For 11 crystals that contain arsenic, the formation energy and maximum zone-centre phonon frequency without LO shift were calculated with rev-vdW-DF2 using CP2K. The results are given below.

```json
[
  {"crystal": "MoAs (I4_1md)", "formation energy (eV/atom)": -0.0923, "max. phonon at Γ, no LO shift (cm⁻¹)": 278.9},
  {"crystal": "WAs2 (I4/mcm)", "formation energy (eV/atom)": 0.1865, "max. phonon at Γ, no LO shift (cm⁻¹)": 245.8},
  {"crystal": "Ga3CuAs2Se2 (P-4m2)", "formation energy (eV/atom)": -0.3634, "max. phonon at Γ, no LO shift (cm⁻¹)": 267.4},
  {"crystal": "WAs (I4_1md)", "formation energy (eV/atom)": 0.2500, "max. phonon at Γ, no LO shift (cm⁻¹)": 273.7},
  {"crystal": "AlGaSbAs (R3m)", "formation energy (eV/atom)": -0.2433, "max. phonon at Γ, no LO shift (cm⁻¹)": 345.1},
  {"crystal": "GePbAs2 (R3m)", "formation energy (eV/atom)": 0.1252, "max. phonon at Γ, no LO shift (cm⁻¹)": 276.5},
  {"crystal": "RuSbAs (Pmn2_1)", "formation energy (eV/atom)": -0.1699, "max. phonon at Γ, no LO shift (cm⁻¹)": 274.9},
  {"crystal": "TaAs (I4_1md)", "formation energy (eV/atom)": -0.5042, "max. phonon at Γ, no LO shift (cm⁻¹)": 252.2},
  {"crystal": "As2Te2S (R3m)", "formation energy (eV/atom)": -0.0949, "max. phonon at Γ, no LO shift (cm⁻¹)": 216.3},
  {"crystal": "SrPbAsI (Pmm2)", "formation energy (eV/atom)": -0.7686, "max. phonon at Γ, no LO shift (cm⁻¹)": 174.7},
  {"crystal": "GaInSbAs (Pmm2)", "formation energy (eV/atom)": -0.1405, "max. phonon at Γ, no LO shift (cm⁻¹)": 232.0}
]
```

The formation energy and the maximum zone-centre phonon frequency without LO shift show no clear relation in this table. Of the crystals listed, AlGaSbAs has the highest maximum zone-centre phonon frequency without LO shift (345.1 cm⁻¹) and SrPbAsI the lowest maximum zone-centre phonon frequency without LO shift (174.7 cm⁻¹).